The table lists the band gaps of 10 crystals of three elements, calculated with PW91 in ABINIT 10.8.3. The geometries come from an earlier relaxation with PBE. Unlike the other columns, the mean atomic mass is fixed by the chemical formula.

```
crystal              mean atomic mass (u)  band gap (eV)
ScAlO3 (R3c)                           24            4.7
Zr3GeO8 (C2/m)                         40            2.1
NbInO4 (Cmmm)                          45            2.0
ScInN2 (P-1)                           47            1.2
GaIn3O6 (R-3)                          51            1.2
Zn3CdTe4 (R3m)                        102            0.7
VTlC2 (R3m)                            70            0.3
HfWSi4 (Amm2)                          79            0.0
Ta2Al3C4 (P6_3/mmc)                    55            0.0
Ti2PI (P-6m2)                          63            0.0
```

Mean band gap: 2.5 eV for the 4 crystals that contain oxygen, 0.4 eV for the rest. In most cases, a crystal whose band gap is larger has a lower mean atomic mass. An exception: Zn3CdTe4, with a larger band gap than Ta2Al3C4 (0.7 eV against 0.0 eV), has a mean atomic mass of 102 u, which is higher than the 55 u of Ta2Al3C4.

PW91 tends to give band gaps below the measured ones.